### Computed lattice parameter c and volume per atom of selected crystals of the WC type

The table below gives the lattice parameter c and volume per atom of 20 crystals of the WC type, which I calculated with SevenNet-0 in SevenNet. The mean atomic mass column comes from the formula alone, not from the calculations.

```
crystal   c (Å)  volume per atom (Å³)  mean atomic mass (u)
ZrHf     5.1325                  23.0                 134.9
NbAg     5.0633                  18.0                 100.4
AgPt     4.8097                  16.5                 151.5
AgAu     4.7867                  18.1                 152.4
NbNi     4.5025                  14.7                  75.8
RuW      4.4868                  15.1                 142.5
RhW      4.4230                  15.3                 143.4
NbRu     4.3830                  16.2                  97.0
IrRu     4.3633                  14.3                 146.6
CoPd     4.2881                  13.5                  82.7
FePd     4.2694                  14.0                  81.1
CoCu     4.2282                  11.4                  61.2
NiPt     4.1963                  13.5                 126.9
CoRh     4.1381                  12.6                  80.9
NiCu     4.1344                  11.2                  61.1
FeNi     4.0981                  11.2                  57.3
CoRu     4.0876                  12.5                  80.0
InNi     3.8991                  16.3                  86.8
TaP      3.3433                  15.9                 106.0
CrN      2.5957                   8.1                  33.0
```

I find the largest value of volume per atom for ZrHf, 23.0 Å³, and the smallest for CrN, 8.1 Å³. On the whole, the mean atomic mass rises with the volume per atom, though not for every pair. The tendency does not hold for NbAg and IrRu. Although NbAg has the larger volume per atom, 18.0 Å³ compared with 14.3 Å³, its mean atomic mass of 100.4 u is lower than the 146.6 u of IrRu.